### Point defects in crystals that contain copper: calculated defect formation energy and density of states near the Fermi level

Calculated values of the defect formation energy and density of states near the Fermi level are reported here for 8 point defects in crystals that contain copper. All calculations were carried out in GPAW at the PBEsol level.

| crystal | crystal structure | defect | defect formation energy (eV) | DOS within 0.4 eV of the Fermi level (states/eV per atom) |
|---|---|---|---|---|
| ZrCuSiAs | P4/nmm | Si vacancy, cell of 31 atoms | 2.14 | 0.221 |
| Cu7Ir | P4/mmm | Cu vacancy (site 1 of 4), cell of 31 atoms | 1.47 | 0.540 |
| Cu3Pd | P4/mmm | Cu vacancy (site 1 of 2), −2% biaxial strain in the (001) plane, cell of 31 atoms | 1.24 | 0.366 |
| Al3Cu3AgPt5 | P2/m | Cu-on-Al antisite (next to 4 Cu and 8 Pt), cell of 24 atoms | 1.67 | 0.239 |
| CdCu3S4 | P3m1 | S vacancy (site 4 of 4), cell of 31 atoms | 0.94 | 0.564 |
| Ti2AlCu | Pmmm | Ti-on-Cu antisite, cell of 32 atoms | 0.84 | 1.011 |
| Al4CuRu | I422 | Ru vacancy, cell of 23 atoms | 2.11 | 0.440 |
| TaAl7CuMo2 | Cm | Mo vacancy (next to 9 Al and 3 Cu), cell of 32 atoms | 0.85 | 0.423 |

- For the Ti-on-Cu antisite in Ti2AlCu a density of states near the Fermi level of 1.011 states/eV per atom was obtained, the highest in the set, and for the Si vacancy in ZrCuSiAs one of 0.221 states/eV per atom, the lowest.
- Where the density of states near the Fermi level is higher, the defect formation energy is mostly lower.
- Against the trend, a higher density of states near the Fermi level is found for the Cu vacancy in Cu7Ir than for the Mo vacancy in TaAl7CuMo2 (0.540 states/eV per atom and 0.423 states/eV per atom), whereas the defect formation energy of the Cu vacancy in Cu7Ir is higher: 1.47 eV, compared with 0.85 eV.
- A further exception is found for the Ru vacancy in Al4CuRu and the Cu vacancy in Cu3Pd: the density of states near the Fermi level of the Ru vacancy in Al4CuRu is higher (0.440 states/eV per atom against 0.366 states/eV per atom), yet its defect formation energy is higher (2.11 eV against 1.24 eV).

Only neutral defects are treated, and the energies are stated for exchange of atoms with the pure elements.